Calculated longitudinal speed of sound, elastic constant C44, elastic constant C13 and elastic constant C33 for 13 crystals that contain chromium follow. Method: PET-OMat-S, program: UPET 0.3.1.

```
crystal,structure,longitudinal speed of sound (km/s),C44 (GPa),C13 (GPa),C33 (GPa)
CrCuTe2,P-3m1,3.475,14.80,52.61,75.11
Hf4NbCrN6,P-3m1,6.022,171.15,192.43,351.58
Hf2Cr3N5,I4/mmm,6.147,77.77,100.24,416.74
TaCrN2,R-3m,6.176,151.35,225.53,300.06
Ti4Cr2CN,P-3m1,6.344,27.82,123.34,300.82
Cr2WMoN2,P4mm,6.769,109.89,152.97,533.12
Cr5W2N7,P-6m2,7.055,104.06,108.22,718.65
Cr2W3MoN6,R3,7.294,272.10,217.24,791.47
Nb2Cr2C3,I4/mmm,7.358,103.09,92.95,557.47
Cr2WMoN4,P3m1,7.392,176.19,150.63,699.86
ZrCr2MoN4,P3m1,7.738,202.02,186.93,573.64
CrMoO6,P4/mmm,7.771,57.54,10.54,389.37
VCrMo4N6,P3m1,8.476,264.91,222.58,719.47
```

In most pairs of crystals, the one with the higher longitudinal speed of sound also has the higher elastic constant C33. CrMoO6 and Cr5W2N7 go against this tendency. CrMoO6 has the higher longitudinal speed of sound (7.771 km/s against 7.055 km/s), yet its elastic constant C33 is lower: 389.37 GPa against 718.65 GPa. The same break in the trend shows for ZrCr2MoN4 and Cr2W3MoN6. The longitudinal speed of sound of ZrCr2MoN4 is higher, 7.738 km/s against 7.294 km/s, while its elastic constant C33 (573.64 GPa) is lower than that of Cr2W3MoN6 (791.47 GPa).